Crystals that contain oxygen: elastic constant C33, band gap and transverse speed of sound from calculation

Using the unnamed code at the LDA level, the elastic constant C33, band gap and transverse speed of sound were worked out for 9 crystals that contain oxygen, as the table shows.

```
crystal,structure,C33 (GPa),band gap (eV),transverse speed of sound (km/s)
ScPO4,I-4,111.45,5.15,3.0
ScAl2GaO6,R3,364.81,4.71,4.8
Sc2AlInO6,R3,277.61,3.69,4.3
MgO,wurtzite,89.91,3.54,3.4
Rb3TaO8,I-42m,62.73,3.43,1.9
CsRb2TaO8,I-42m,61.57,3.41,1.8
ScGaIn2O6,R3,257.47,2.60,3.4
CaZnO2,P3m1,133.04,1.66,2.4
ZnCdO2,P3m1,224.15,0.00,1.9
```

The highest transverse speed of sound belonged to ScAl2GaO6 (4.8 km/s), the lowest to CsRb2TaO8 (1.8 km/s). Where the elastic constant C33 was higher, the transverse speed of sound was usually higher too. The tendency did not hold for ZnCdO2 and MgO. Although ZnCdO2 had the higher elastic constant C33, 224.15 GPa against 89.91 GPa, its transverse speed of sound was lower (1.9 km/s against 3.4 km/s). The mean transverse speed of sound was 3.9 km/s for the 4 crystals that contain scandium and 2.3 km/s for the remainder.